# Density and shear modulus for a set of crystals that contain tantalum

For 12 crystals that contain tantalum, we calculated the density and shear modulus with MACE-MPA-0, using MACE 0.3.16, and collect the results in the following table.

| crystal | structure | density (g/cm³) | shear modulus (GPa) |
|---|---|---|---|
| Li2TaPO6 | R3 | 5.8 | 121 |
| Ta2NbC3 | Pmc2_1 | 11.0 | 84 |
| HfTiTa2O8 | Immm | 8.3 | 77 |
| TaCrWC | P3m1 | 13.4 | 70 |
| TaNb2VN4 | R-3m | 9.4 | 67 |
| TiTaWN3 | P-62m | 12.0 | 73 |
| Ta3CoW2Mo3 | R3 | 14.4 | 90 |
| Ta2V2CN3 | C2/m | 10.9 | 136 |
| TaCo3Ru3Mo | P4mm | 11.8 | 117 |
| Ta3Ru2W | P4/mmm | 15.7 | 81 |
| TaNb3Sb4 | C2 | 9.1 | 67 |
| TiTa2Si4Ge2 | C2 | 8.3 | 132 |

No clear trend links the density to the shear modulus in this table. The mean shear modulus is 73 GPa for the 3 crystals that contain niobium and 100 GPa for all other entries.